### Crystals of space group R-3m: volume per atom and bulk modulus

We list 9 crystals of space group R-3m in the table below. Each row shows the volume per atom and bulk modulus of one crystal. These values were computed with PBEsol in VASP 6.6.1.

```
crystal	volume per atom (Å³)	bulk modulus (GPa)
Ge3Sn3N8	11.587	198
Sn2TeS3	25.489	38
InAuS2	23.485	66
AlSbN2	11.580	180
Cs2O	33.805	6
Al3GaAg4O8	11.198	168
NaScS2	19.654	56
YZrN2	12.851	219
CsNaI2O8	18.368	14
```

Crystals with a higher bulk modulus mostly have a smaller volume per atom. YZrN2 and Al3GaAg4O8 form an exception. YZrN2 has the higher bulk modulus of the two, with 219 GPa against 168 GPa. Its volume per atom, however, is larger, with 12.851 Å³ against 11.198 Å³. The 3 crystals that contain nitrogen have a mean volume per atom of 12.006 Å³. The remaining crystals have a mean of 22.000 Å³. No crystal in the table has a volume per atom above that of Cs2O, which is 33.805 Å³. None has a volume per atom below that of Al3GaAg4O8, which is 11.198 Å³.